### Ionisation energy, electron affinity and minimum direct gap for a set of films that contain sulfur

For 7 films that contain sulfur, the ionisation energy, electron affinity and minimum direct gap were calculated with HSEsol using the unnamed plane-wave code. The results are given below. The geometries used here had been relaxed with PBE.

```
crystal             crystal structure                    film  ionisation energy (eV)  electron affinity (eV)  minimum direct gap (eV)
ZnHg2SeS2(11-20)                 P3m1                   8.3 Å                     6.2                     4.5                      1.7
Li5Ga5Te8S2(11-20)                  –  11 Å, S at the surface                     5.7                     4.3                      1.5
Zn2Cd3S5(010)                      Cm                   6.0 Å                     6.6                     3.7                      2.9
ZnS(10-10)                     P6_3mc                  10.0 Å                     6.6                     3.6                      2.9
Si2SO3(100)                         –   8 Å, S at the surface                     5.0                     3.4                      2.5
SnPb4S5(100)                   I4/mmm                   8.5 Å                     4.9                     3.2                      1.7
PbS(001)                    rock salt                  12.0 Å                     4.9                     3.1                      1.8
```

Where the electron affinity is larger, the ionisation energy is usually higher as well. The tendency does not hold for Li5Ga5Te8S2(11-20) and ZnS(10-10). Although Li5Ga5Te8S2(11-20) has the larger electron affinity, 4.3 eV compared with 3.6 eV, its ionisation energy of 5.7 eV is lower than the 6.6 eV of ZnS(10-10). The mean ionisation energy is 6.5 eV among the 3 crystals that contain zinc and 5.1 eV among the others.